# Calculated shear modulus, Debye temperature and density of crystals of space group R3m

The shear modulus, Debye temperature and density of 11 crystals of space group R3m appear in the table that follows. They come from calculations with PBEsol, carried out in the unnamed plane-wave code.

```
crystal,shear modulus (GPa),elastic Debye temperature (K),density (g/cm³)
HfGeN2,47.84,330.74,8.89
Pb4Te3Se,22.37,170.88,8.21
BiSb7,25.21,197.91,7.18
BaTiO3,59.79,445.81,6.10
TiNbN2,64.80,491.32,5.63
Ga2In5As7,28.71,253.71,5.51
In4SbAs2P,24.47,229.35,5.45
AlGaIn2Sb4,23.60,220.75,5.33
ZnSnAsP,32.40,291.31,5.11
Ti7VC4,70.79,551.07,4.72
Al3GaSb3P,32.59,306.66,4.27
```

Of all the crystals listed, Ti7VC4 has the highest Debye temperature (551.07 K) and Pb4Te3Se the lowest (170.88 K). As a general tendency, where the Debye temperature is higher, the shear modulus is higher too.

This does not hold for every pair. Although the Debye temperature of In4SbAs2P (229.35 K) is higher than that of BiSb7 (197.91 K), the shear modulus of In4SbAs2P is lower: 24.47 GPa against 25.21 GPa. Splitting the table, the mean Debye temperature is 496.07 K for the 3 crystals that contain titanium and 250.16 K for the remaining ones.